**Overview of the calculated defect formation energy, outward shift of the neighbours and maximum shift of a host atom of point defects in crystals that contain antimony**

The defect formation energy, outward shift of the neighbours and maximum shift of a host atom of 9 point defects in crystals that contain antimony are listed in the table below. All values were calculated with rev-vdW-DF2 in VASP.

| crystal | crystal structure | defect | defect formation energy (eV) | mean outward shift of neighbours (Å) | max. shift of a host atom (Å) |
|---|---|---|---|---|---|
| ScGe2SbTe5 | P3m1 | Ge-on-Te antisite (next to 3 Sc), cell of 36 atoms | 2.89 | -0.106 | 0.3 |
| SnBiSbSe4 | R3m | Se-on-Sn antisite, cell of 28 atoms | 1.65 | 0.152 | 0.2 |
| GeSb2Te2Se2 | R3m | Sb vacancy (site 2 of 2), cell of 27 atoms | 1.30 | -0.029 | 0.5 |
| SbS | P-3m1 | Sb vacancy (site 1 of 3), cell of 35 atoms | 1.18 | 0.091 | 0.3 |
| BiSb3Te3Se3 | Cm | Se-on-Sb antisite (next to 3 Se and 3 Te), cell of 30 atoms | 1.18 | -0.048 | 0.3 |
| GaGe2SbTe5 | P3m1 | Ge-on-Te antisite (next to 3 Sb), cell of 36 atoms | 0.76 | -0.280 | 0.3 |
| GeSb4Te7 | P-3m1 | Sb-on-Te antisite (site 2 of 4), cell of 36 atoms | 0.45 | -0.126 | 0.1 |
| Sb4Te2Se3S | Cm | Te-on-Se antisite (site 1 of 3), cell of 30 atoms | 0.30 | 0.061 | 0.1 |
| GeSb2Se4 | – | Ge-on-Sb antisite (site 2 of 2), sheet, cell of 28 atoms | -0.01 | -0.041 | 0.2 |

For the crystals considered here, outward shift of the neighbours and defect formation energy vary largely independently of each other. When the table is divided into the 5 crystals that contain germanium and the others, mean outward shifts of the neighbours of -0.116 Å and 0.064 Å are found, respectively. The outward shift of the neighbours is largest for the Se-on-Sn antisite in SnBiSbSe4 (0.152 Å) and smallest for the Ge-on-Te antisite in GaGe2SbTe5 (-0.280 Å). The energies reported are those of neutral defects, for which atoms are exchanged with the pure elements.